### Computed density, band gap and volume per atom of crystals that contain hydrogen

Here we list density, band gap and volume per atom for 17 crystals that contain hydrogen. The calculations used PBEsol and were run in the unnamed code. Unlike the other values, the mean atomic mass does not come from the calculations. It is fixed by the formula.

| crystal | structure | density (g/cm³) | band gap (eV) | volume per atom (Å³) | mean atomic mass (u) |
|---|---|---|---|---|---|
| AlHO2 | Cmc2_1 | 3.1 | 5.40 | 7.9 | 15.00 |
| Na3TeH | Pm-3m | 3.2 | 2.66 | 20.8 | 39.52 |
| H3CF | P2_1/c | 1.1 | 6.94 | 10.1 | 6.81 |
| Ta2H | P-4m2 | 15.9 | 0.00 | 12.7 | 120.97 |
| Ca2FeH6 | Fm-3m | 2.8 | 1.36 | 9.2 | 15.78 |
| NaH | CsCl type | 1.6 | 0.80 | 12.7 | 12.00 |
| Lu2MgH6 | P-3m1 | 7.6 | 0.00 | 9.3 | 42.25 |
| TiH | P4_2/mmc | 4.2 | 0.00 | 9.7 | 24.44 |
| GeH2 | I4/mmm | 4.5 | 0.00 | 9.2 | 24.88 |
| Cs2AlTlH6 | Fm-3m | 5.1 | 0.82 | 16.4 | 50.32 |
| NaOH | P2_1 | 2.3 | 3.63 | 9.7 | 13.33 |
| AlHO2 | Pnnm | 3.6 | 6.08 | 6.9 | 15.00 |
| InH | CsCl type | 6.5 | 0.00 | 14.8 | 57.91 |
| Na3HSe | Pm-3m | 2.7 | 2.82 | 18.2 | 29.79 |
| NaHI | P4/nmm | 4.0 | 0.00 | 20.9 | 50.30 |
| MgAgH3 | cubic perovskite | 4.4 | 0.18 | 10.3 | 27.04 |
| NaHF2 | R-3m | 2.1 | 6.90 | 12.0 | 15.50 |

In most cases, the density is lower where the band gap is larger. This is a tendency, not a rule. One exception is AlHO2 (Pnnm). It has a larger band gap than NaH (6.08 eV against 0.80 eV), but its density is higher (3.6 g/cm³ against 1.6 g/cm³). This also happens for Cs2AlTlH6 and NaHI. Cs2AlTlH6 has a larger band gap than NaHI (0.82 eV vs. 0.00 eV). Its density is still higher than that of NaHI (5.1 g/cm³ vs. 4.0 g/cm³).